Results for crystals of three elements: bulk modulus, shear modulus, transverse speed of sound and volume per atom

For 10 crystals of three elements, the bulk modulus, shear modulus, transverse speed of sound and volume per atom were calculated with EAM. The calculations were performed with LAMMPS, and the results are collected in the table.

| crystal | structure | bulk modulus (GPa) | shear modulus (GPa) | transverse speed of sound (km/s) | volume per atom (Å³) |
|---|---|---|---|---|---|
| AgAu2Pt3 | C2 | 218 | 43.9 | 1.5 | 15.620 |
| CoAgAu2 | Pmm2 | 160 | 37.4 | 1.6 | 15.519 |
| AlCu3Ag | R3m | 107 | 27.2 | 1.9 | 14.199 |
| Ta2PtW | Ama2 | 218 | 77.0 | 2.1 | 17.471 |
| FeCo2Pd3 | Cm | 175 | 47.1 | 2.1 | 13.187 |
| TaCoCu | Cmcm | 174 | 59.3 | 2.2 | 13.154 |
| Co3Ni3Pt2 | C2/m | 198 | 62.8 | 2.2 | 11.688 |
| FeCoPd2 | Pmmm | 186 | 59.0 | 2.4 | 13.245 |
| FeCo2Ni | Pmm2 | 164 | 56.3 | 2.6 | 11.154 |
| TiAl2Cu | R3m | 83 | 31.1 | 2.7 | 15.923 |

The shear moduli and bulk moduli in the table are broadly correlated: crystals with a higher shear modulus mostly show a higher bulk modulus. Counter to this tendency, the bulk modulus of TaCoCu (174 GPa) is lower than that of AgAu2Pt3 (218 GPa), even though the shear modulus of TaCoCu is higher (59.3 GPa vs 43.9 GPa).